For each of 9 crystals with the cubic perovskite structure, the table gives the density of states near the Fermi level and lattice parameter a, computed with PBEsol using the ABINIT 10.8.3 code.

```
crystal  DOS within 0.2 eV of the Fermi level (states/eV per atom)  a (Å)
BaMoO3                                                        0.37   4.01
CsNbSe3                                                       0.46   5.10
CeGaO3                                                        1.80   3.85
SrCoO3                                                        0.63   3.77
CsNbS3                                                        0.40   4.87
YTiO3                                                         0.36   3.84
CaMoO3                                                        0.35   3.91
AgWO3                                                         0.22   3.88
SrRuO3                                                        0.54   3.91
```

Knowing the lattice parameter a of a crystal in this table tells one little about its density of states near the Fermi level. Although CeGaO3 and YTiO3 barely differ in lattice parameter a (3.85 Å and 3.84 Å), their density of states near the Fermi level is clearly different (1.80 states/eV per atom and 0.36 states/eV per atom). CsNbSe3 has the largest lattice parameter a in the table, 5.10 Å, and SrCoO3 the smallest lattice parameter a, 3.77 Å.